Table contents: density of states near the Fermi level, mean nearest-neighbour distance and band gap of 10 films that contain barium, from PBEsol calculations performed with Quantum ESPRESSO.

| crystal | crystal structure | film | DOS within 0.2 eV of the Fermi level (states/eV per atom) | mean nearest-neighbour distance (Å) | band gap (eV) |
|---|---|---|---|---|---|
| Ba5Pb9Sb6(0001) | – | 14 Å, Sb at the surface | 0.60 | 3.299 | 0.000 |
| BaMoS3(10-10) | P6_3/mmc | 5.8 Å | 0.50 | 2.556 | 0.000 |
| BaSrRuO4(100) | I4mm | 5.8 Å | 1.02 | 2.166 | 0.000 |
| Ba2N(11-20) | R-3m | 11.8 Å | 0.41 | 2.528 | 0.000 |
| Ba2PdO3(001) | Immm | 19.8 Å | 0.14 | 2.245 | 0.000 |
| BaRh2As2(101) | I4/mmm | 7.7 Å | 0.29 | 2.564 | 0.000 |
| BaCoNiAs2(100) | I-4m2 | 7.9 Å | 0.67 | 2.471 | 0.000 |
| BaSrSi4(100) | I-4m2 | 6.7 Å | 0.45 | 2.617 | 0.000 |
| BaIn4(100) | I4/mmm | 7.4 Å | 0.73 | 3.114 | 0.000 |
| Ba2TiNbS6(10-10) | P-3m1 | 17.5 Å | 0.11 | 2.568 | 0.000 |

Density of states near the Fermi level varies independently of mean nearest-neighbour distance across the listed crystals, as far as the table shows. Despite similar mean nearest-neighbour distance (2.556 Å for BaMoS3(10-10), 2.568 Å for Ba2TiNbS6(10-10)), the density of states near the Fermi level differs markedly: 0.50 states/eV per atom against 0.11 states/eV per atom. The mean nearest-neighbour distance of Ba5Pb9Sb6(0001), 3.299 Å, is the maximum of the set. The minimum, 2.166 Å, belongs to BaSrRuO4(100).